**Table of Young's modulus, elastic constant C12, elastic constant C33 and elastic constant C13 for crystals that contain aluminium**

The table lists the Young's modulus, elastic constant C12, elastic constant C33 and elastic constant C13 of 9 crystals that contain aluminium, calculated with MACE-MPA-0+D3(BJ) in MACE.

```
crystal	Young's modulus (GPa)	C12 (GPa)	C33 (GPa)	C13 (GPa)
Al6In2Te2Se3S3 (P3m1)	41.3	22.5	40.6	11.83
AlGa2Sb3 (P3m1)	67.3	39.8	106.3	31.75
Al2Ga3As4P (R3m)	97.7	58.3	149.3	48.62
AlGa2AsP2 (P3m1)	106.4	61.9	158.9	50.46
AlGaPN (P3m1)	107.1	66.4	197.7	57.72
AlFeBi2O6 (R3)	142.1	112.1	164.6	44.72
LaScAlBiO6 (R3)	200.2	132.5	206.6	74.99
LaScAl2O6 (R3)	271.8	135.8	305.4	90.92
La2AlGaO6 (R-3)	240.3	140.4	346.7	105.89
```

As a rule, where the Young's modulus is higher, the elastic constant C12 is higher too. Against this tendency, LaScAl2O6 has a higher Young's modulus than La2AlGaO6 (271.8 GPa against 240.3 GPa) and yet a lower elastic constant C12 (135.8 GPa against 140.4 GPa). Averaged over the 3 crystals that contain lanthanum, the Young's modulus is 237.4 GPa, against 93.7 GPa for the others.